Each of the 11 films with (001) faces that contain aluminium in the table has been treated with SevenNet-l3i5 in SevenNet, and the surface energy and mean nearest-neighbour distance given there are the results of these calculations.

```json
[
  {"crystal": "Sr2AlO4(001)", "crystal structure": "I4/mmm", "film": "12.4 Å", "surface energy (J/m²)": 0.6, "mean nearest-neighbour distance (Å)": 2.1097},
  {"crystal": "Sc2AlN3(001)", "crystal structure": "I4/mmm", "film": "6.5 Å", "surface energy (J/m²)": 0.8, "mean nearest-neighbour distance (Å)": 2.0230},
  {"crystal": "Al(001)", "crystal structure": "fcc", "film": "8.0 Å", "surface energy (J/m²)": 0.8, "mean nearest-neighbour distance (Å)": 2.8253},
  {"crystal": "ScAlO3(001)", "crystal structure": "C2/m", "film": "12.8 Å", "surface energy (J/m²)": 1.0, "mean nearest-neighbour distance (Å)": 1.9348},
  {"crystal": "Al12Mo(001)", "crystal structure": "Im-3", "film": "3.8 Å", "surface energy (J/m²)": 1.1, "mean nearest-neighbour distance (Å)": 2.6752},
  {"crystal": "AlPd(001)", "crystal structure": "P2_13", "film": "7.4 Å", "surface energy (J/m²)": 1.3, "mean nearest-neighbour distance (Å)": 2.5454},
  {"crystal": "Ti3Al2Cu(001)", "crystal structure": "P2/m", "film": "13.6 Å", "surface energy (J/m²)": 1.4, "mean nearest-neighbour distance (Å)": 2.6872},
  {"crystal": "TiAl2(001)", "crystal structure": "I4_1/amd", "film": "12.1 Å", "surface energy (J/m²)": 1.5, "mean nearest-neighbour distance (Å)": 2.7343},
  {"crystal": "Al4Ni3(001)", "crystal structure": "C2/m", "film": "9.1 Å", "surface energy (J/m²)": 1.5, "mean nearest-neighbour distance (Å)": 2.3794},
  {"crystal": "LiAlO2(001)", "crystal structure": "P4_12_12", "film": "4.7 Å", "surface energy (J/m²)": 1.6, "mean nearest-neighbour distance (Å)": 1.7469},
  {"crystal": "AlCo(001)", "crystal structure": "P2_13", "film": "6.9 Å", "surface energy (J/m²)": 1.8, "mean nearest-neighbour distance (Å)": 2.3914}
]
```

The surface energy ranges from 0.6 J/m² for Sr2AlO4(001) to 1.8 J/m² for AlCo(001). The mean nearest-neighbour distance gives little indication of the surface energy here.